What follows is a table of 13 crystals that contain oxygen together with their effective electron mass and minimum direct gap. The values are not measured but calculated, using WC as implemented in GPAW. It should be said that the structures were not relaxed in these calculations but had been relaxed beforehand with PBEsol.

| crystal | structure | electron mass (mₑ) | minimum direct gap (eV) |
|---|---|---|---|
| Si2SnPbO8 | Imm2 | 0.21 | 1.036 |
| LuAl3O6 | R3 | 0.39 | 5.059 |
| ScAlGa2O6 | R-3 | 0.39 | 3.797 |
| Ca2HfPbO6 | I4/m | 0.42 | 2.337 |
| Na2SiO3 | Cmc2_1 | 0.47 | 4.279 |
| ScGaCu2O4 | C2/m | 0.47 | 1.369 |
| Li2TiWO6 | P4/m | 0.48 | 1.924 |
| CsO | Immm | 0.56 | 1.878 |
| Ca2TiSnO6 | P4mm | 0.68 | 2.584 |
| SiGeSn2O6 | R3 | 0.89 | 3.046 |
| WSnO5 | Pmc2_1 | 1.20 | 1.525 |
| MgTa2O6 | P4_2/mnm | 1.66 | 2.937 |
| ScAl3O6 | R3 | 2.41 | 5.217 |

As far as this set of crystals is concerned, the minimum direct gap gives no clear indication of the effective electron mass. The largest minimum direct gap in the table belongs to ScAl3O6 and the smallest to Si2SnPbO8, the two values being 5.217 eV and 1.036 eV. A mean minimum direct gap of 4.691 eV is found for the 3 crystals that contain aluminium, and of 2.292 eV for the rest.

A calculation of this kind cannot decide whether a crystal can be made, and some of the crystals here exist only on paper.